**Values of Poisson's ratio and band gap for crystals with the rock-salt structure**

Below are 10 crystals with the rock-salt structure. Their Poisson's ratio and band gap come from calculations with PBE+D3(BJ), run in GPAW 26.7.0.

| crystal | Poisson's ratio | band gap (eV) |
|---|---|---|
| KI | 0.2874 | 4.04 |
| ZnO | 0.3260 | 0.88 |
| RbCl | 0.2874 | 5.00 |
| InSe | 0.3803 | 0.00 |
| LiBr | 0.2270 | 5.23 |
| KBr | 0.2781 | 4.50 |
| LiI | 0.2225 | 4.36 |
| ZnSe | 0.2881 | 0.00 |
| LiCl | 0.2242 | 6.66 |
| CdS | 0.2976 | 0.23 |

On the whole, a larger band gap goes with a lower Poisson's ratio in this table. A few crystals may not follow this. The tendency does not hold everywhere. Take ZnO and ZnSe. The band gap of ZnO is 0.88 eV and that of ZnSe is 0.00 eV, so ZnO has the larger band gap. Even so, the Poisson's ratio of ZnO is higher than that of ZnSe, 0.3260 compared with 0.2881.